Each row of the table belongs to one of 10 crystals that contain selenium and gives bulk modulus, Young's modulus and mean nearest-neighbour distance, calculated with LDA in CP2K.

```
crystal        structure  bulk modulus (GPa)  Young's modulus (GPa)  mean nearest-neighbour distance (Å)
GeSnTeSe          P4/mmm                57.9                     93                               2.9392
TiSnSe4             P2/m                41.4                     48                               2.5667
ZrSeS               P3m1                40.6                     69                               2.5699
ZnGeSe2             R-3m                77.4                     92                               2.6624
Ge2Sn2TeSe3       P4/mmm                60.7                     94                               2.9010
NiSe         zinc blende               115.4                     37                               2.2515
Cd4TeSeS2           P3m1                55.7                     43                               2.5629
Cd2TeSe             P3m1                49.4                     41                               2.6622
Ni4Te3Se            P4mm                56.5                     71                               2.4338
Cd4TeSe2S           Pmmm                73.7                     87                               2.7499
```

Of the crystals in the table, GeSnTeSe has the largest mean nearest-neighbour distance, 2.9392 Å, and NiSe the smallest mean nearest-neighbour distance, 2.2515 Å. In most cases, the Young's modulus is higher where the mean nearest-neighbour distance is larger. Compare Cd2TeSe with Ni4Te3Se: Cd2TeSe has the larger mean nearest-neighbour distance, 2.6622 Å against 2.4338 Å, and still its Young's modulus (41 GPa) is lower than that of Ni4Te3Se (71 GPa). A clear contrast appears between ZrSeS and Cd4TeSeS2: nearly equal in mean nearest-neighbour distance (2.5699 Å, 2.5629 Å), they differ in Young's modulus (69 GPa, 43 GPa).